## Computed outward shift of the neighbours and maximum shift of a host atom of selected aluminium vacancies

Below are the outward shift of the neighbours and maximum shift of a host atom of 13 aluminium vacancies. The values are results of SevenNet-0 calculations carried out with SevenNet.

| crystal | crystal structure | defect | mean outward shift of neighbours (Å) | max. shift of a host atom (Å) |
|---|---|---|---|---|
| Al2O3 | C2/m | Al vacancy (6-fold site), cell of 29 atoms | 0.3 | 0.491 |
| AlIn3O6 | R3 | Al vacancy, cell of 39 atoms | 0.2 | 0.237 |
| Al2NiO4 | spinel | Al vacancy, cell of 27 atoms | 0.2 | 0.260 |
| ScAl3O6 | R3 | Al vacancy (site 3 of 3), cell of 39 atoms | 0.2 | 0.371 |
| LaYAl2O6 | R32 | Al vacancy, cell of 39 atoms | 0.1 | 0.534 |
| LaAlO3 | I4/mcm | Al vacancy, cell of 39 atoms | 0.1 | 0.131 |
| TiAl2 | I4_1/amd | Al vacancy (next to 8 Al and 4 Ti), cell of 23 atoms | 0.0 | 0.043 |
| Al3Pt2 | P-3m1 | Al vacancy (11-fold site), cell of 29 atoms | 0.0 | 0.106 |
| AlAg | P4/mmm | Al vacancy (next to 4 Ag and 8 Al), cell of 23 atoms | 0.0 | 0.037 |
| TaNb2Al9 | Immm | Al vacancy (site 4 of 4), cell of 35 atoms | 0.0 | 0.077 |
| AlInAsP | Cm | Al vacancy (next to 1 As and 3 P), cell of 35 atoms | -0.2 | 0.395 |
| Al4BSbAs4 | Imm2 | Al vacancy (site 2 of 4), cell of 29 atoms | -0.3 | 0.338 |
| Al3As2P | I-4m2 | Al vacancy (next to 4 As), cell of 29 atoms | -0.3 | 0.288 |

- The Al vacancy in LaYAl2O6 has the largest maximum shift of a host atom (0.534 Å) and the Al vacancy in AlAg the smallest (0.037 Å).
- A clear trend of the outward shift of the neighbours with the maximum shift of a host atom is not found for these crystals.
- The mean maximum shift of a host atom is 0.337 Å for the 6 crystals that contain oxygen and 0.183 Å for all other crystals in the table.